**A table of band gaps for crystals of two elements**

For 7 crystals of two elements, the following table gives the band gaps as calculated with LDA in GPAW 26.7.0 with local orbitals. The structures used here come from an earlier relaxation with HSE06. The mean atomic mass is not a result of the calculations. It follows directly from the formula.

```
crystal    structure  mean atomic mass (u)  band gap (eV)
BeO         P4_2/mnm                 12.51          7.301
MgS         wurtzite                 28.18          3.095
CaS         P6_3/mmc                 36.07          2.600
GaN      zinc blende                 41.87          1.906
MnS         wurtzite                 43.50          0.000
BeTe     zinc blende                 68.31          3.005
InP         wurtzite                 72.90          0.462
```

- Looking down the band gap column, the largest value belongs to BeO (7.301 eV) and the smallest to MnS (0.000 eV).
- If you sort the crystals by band gap, the mean atomic mass generally falls as you go, if not at every single step.
- BeTe goes against this: its band gap is larger than that of GaN (3.005 eV against 1.906 eV), yet its mean atomic mass is higher (68.31 u against 41.87 u).

Band gaps from LDA are typically smaller than measured band gaps.